Computed degrees of spin polarisation near the Fermi level for crystals of space group Fm-3m

We calculated the degrees of spin polarisation near the Fermi level of 7 crystals of space group Fm-3m with revPBE, using FLEUR, and collect the results here. The structures used here come from an earlier relaxation with PBEsol. The column with the mean atomic mass needs no calculation, since it follows from the formula.

| crystal | degree of spin polarisation (%) | mean atomic mass (u) |
|---|---|---|
| Ni7Au | 81 | 75.98 |
| Ni7Pd | 80 | 64.66 |
| Ni7Ru | 45 | 63.99 |
| Ni7Cu | 73 | 59.30 |
| BaSrRu2O6 | 3 | 52.31 |
| La2ScRuO6 | 80 | 51.98 |
| K2MoCl6 | 100 | 42.98 |

In this table, K2MoCl6 has the highest degree of spin polarisation near the Fermi level, at 100 %, and BaSrRu2O6 the lowest, at 3 %. The mean atomic mass and the degree of spin polarisation near the Fermi level do not show any clear connection across these crystals. If we split the table, the 3 crystals that contain ruthenium come to a mean degree of spin polarisation near the Fermi level of 43 %, compared with 84 % for the remaining ones.